### On the band gap, work function and mean nearest-neighbour distance of films with (010) faces that contain tellurium

The following table holds the band gap, work function and mean nearest-neighbour distance of 9 films with (010) faces that contain tellurium. Each value was obtained from a PBE calculation in GPAW 26.7.0.

```
crystal	crystal structure	film	band gap (eV)	work function (eV)	mean nearest-neighbour distance (Å)
Te(010)	Pm-3m	6.8 Å	0.0	4.56	3.0749
Ti2SiTe6(010)	C2/m	5.4 Å	0.0	4.83	2.6455
NiPdTe4(010)	C2/m	6.0 Å	0.0	4.70	2.5508
PdTeSe(010)	P2_1/c	6.4 Å	0.0	4.96	2.6028
Pt2TeSe2S(010)	Cm	7.6 Å	0.0	5.00	2.4528
NbTe2(010)	C2/m	7.2 Å	0.0	5.07	2.6787
InCuTe2(010)	C2/m	8.3 Å	0.0	4.75	2.7247
CrFeTe2(010)	Imm2	17.1 Å	0.0	4.58	2.6340
Ta2NbTe6(010)	Cm	5.4 Å	0.0	5.10	2.6909
```

The mean nearest-neighbour distance is largest for Te(010) (3.0749 Å). It is smallest for Pt2TeSe2S(010) (2.4528 Å). No clear trend links the work function to the mean nearest-neighbour distance here.